This table gathers calculated values of the basal-plane product of resistivity and mean free path, density and Drude plasma energy for 8 crystals of space group P4/nmm. All of them come from PBEsol calculations run in VASP 6.6.1.

```
crystal	basal-plane product of resistivity and mean free path (×10⁻¹⁶ Ω m²)	density (g/cm³)	Drude plasma energy (eV)
TiS	5.9	4.5	5.200
ScHfSb	11.0	8.6	3.507
TiTaCu	6.0	10.7	5.248
NiPtGe	26.3	13.5	3.476
TiNi	8.0	6.7	3.944
CuW	10.4	14.8	4.716
TiTaN	12.0	10.8	3.858
TiCuMo	9.9	8.1	4.633
```

- In general, a larger basal-plane product of resistivity and mean free path goes along with a higher density in these crystals, with some exceptions.
- One exception is TiTaN compared with CuW. Although the basal-plane product of resistivity and mean free path of TiTaN is larger, at 12.0 ×10⁻¹⁶ Ω m² against 10.4 ×10⁻¹⁶ Ω m², its density of 10.8 g/cm³ is lower than the 14.8 g/cm³ of CuW.
- If the crystals that contain titanium are taken separately, their 5 values of density average 8.2 g/cm³, whereas the others average 12.3 g/cm³.